The 9 crystals of space group I4/mmm in the table below were treated with r2SCAN in the unnamed plane-wave code, and their calculated Drude plasma energy, product of resistivity and mean free path, mean nearest-neighbour distance and density are listed.

```
crystal   Drude plasma energy (eV)  resistivity × mean free path (×10⁻¹⁶ Ω m²)  mean nearest-neighbour distance (Å)  density (g/cm³)
YRh2Si2                      4.277                                       15.87                               2.5293            7.171
TaPd2                        4.265                                       14.86                               2.7380           13.809
TiTaGe                       4.043                                       14.79                               2.6355            9.803
TaPt2                        4.674                                       14.34                               2.7400           19.569
TaNi2                        4.260                                       13.51                               2.5770           12.800
NbPd2                        4.318                                       12.98                               2.7491           10.644
YPd2Si2                      5.544                                       11.33                               2.5392            7.008
CaNi2Si2                     5.538                                        9.37                               2.4460            4.689
ZrTa2C3                      6.827                                        9.16                               2.2350           11.591
```

Values of the Drude plasma energy range from 4.043 eV for TiTaGe to 6.827 eV for ZrTa2C3. Crystals with a larger product of resistivity and mean free path generally have a lower Drude plasma energy. The comparison of YRh2Si2 with TiTaGe runs counter to this trend. Although YRh2Si2 has the larger product of resistivity and mean free path of the two (15.87 ×10⁻¹⁶ Ω m² against 14.79 ×10⁻¹⁶ Ω m²), its Drude plasma energy is higher (4.277 eV against 4.043 eV). The Drude plasma energy grows with each step down the group in the series TaNi2 4.260 eV, TaPd2 4.265 eV, TaPt2 4.674 eV, in which all other elements are kept the same.